## Films with (11-20) faces that contain boron: density of states near the Fermi level and work function

This table holds calculated density of states near the Fermi level and work function for 8 films with (11-20) faces that contain boron. The method was LDA, and the program was SIESTA 5.4.2. The crystal structures were relaxed beforehand with PBEsol.

```
crystal        crystal structure                     film  DOS within 0.2 eV of the Fermi level (states/eV per atom)  work function (eV)
ScB2(11-20)               P6/mmm                    6.3 Å                                                      0.624                3.76
Y2ZrB6(11-20)                  –  10 Å, Zr at the surface                                                      0.602                3.77
Y2HfB6(11-20)                  –  10 Å, Hf at the surface                                                      0.553                4.17
YB2(11-20)                     –   10 Å, Y at the surface                                                      0.484                2.83
TiB2(11-20)               P6/mmm                   10.6 Å                                                      0.456                4.79
HfB2(11-20)               P6/mmm                   10.9 Å                                                      0.432                4.47
Y2AlB6(11-20)                  –  10 Å, Al at the surface                                                      0.355                5.20
InBSbN(11-20)                R3m                    9.0 Å                                                      0.286                4.58
```

Top of the range in density of states near the Fermi level: ScB2(11-20), 0.624 states/eV per atom. Bottom: InBSbN(11-20), 0.286 states/eV per atom. In most cases, where the work function is larger, the density of states near the Fermi level is lower. The trend fails for Y2ZrB6(11-20) against YB2(11-20). Work function: 3.77 eV and 2.83 eV. Density of states near the Fermi level: 0.602 states/eV per atom and 0.484 states/eV per atom. The density of states near the Fermi level of Y2ZrB6(11-20) is higher despite the larger work function.